**Minimum direct gap and effective electron mass across crystals of three elements**

Each row is one of 12 crystals of three elements, with its calculated minimum direct gap and effective electron mass. The method was PBE+D3, and the program was SIESTA 5.4.2. PBE+D3(BJ) was used for the relaxation that preceded these calculations.

```
crystal          minimum direct gap (eV)  electron mass (mₑ)
Ga3InSe4 (P3m1)                      0.6                 0.1
PbGeO3 (Cmcm)                        1.8                 0.6
AlB5N6 (P-62m)                       3.7                 1.0
AlH3O3 (P2_1/c)                      5.6                 0.4
Ga5In3Se8 (Cm)                       0.6                 0.1
Ga6SeS5 (Cm)                         1.4                 0.2
MgSn3O4 (Cm)                         1.3                 0.4
CaCdI4 (P2/m)                        2.4                 0.6
Ga3InS4 (P3m1)                       1.3                 0.2
AlAgCl4 (C2/m)                       3.3                 0.4
GaIn3S4 (Cm)                         0.9                 0.2
Hg3SeS2 (C2)                         0.9                 0.5
```

The mean minimum direct gap is 4.2 eV for the 3 crystals that contain aluminium, and 1.2 eV for the rest. Sort the rows by minimum direct gap, and the effective electron mass mostly rises along with it. One exception is AlH3O3. Its minimum direct gap is larger than that of PbGeO3, 5.6 eV against 1.8 eV. Yet its effective electron mass is smaller, 0.4 mₑ against 0.6 mₑ.